The table below lists the maximum atomic spin moment and lattice parameter a of 8 crystals of space group Fm-3m that contain oxygen, calculated with r2SCAN in VASP.

```
crystal,max. spin moment of an atom (μB),a (Å)
Ba2InOsO6,2.09,8.252
Ba2NbFeO6,4.12,8.114
La2TiNiO6,1.63,7.806
Ba2ZnOsO6,1.38,8.105
Ca2RuBiO6,2.16,8.313
Sr2TiRuO6,1.44,7.843
Ba2ZnReO6,0.80,8.116
Sr2YFeO6,2.58,8.043
```

No clear connection between the maximum atomic spin moment and the lattice parameter a can be seen in this table. Of all crystals in the table, Ca2RuBiO6 has the largest lattice parameter a (8.313 Å), and La2TiNiO6 has the smallest lattice parameter a (7.806 Å).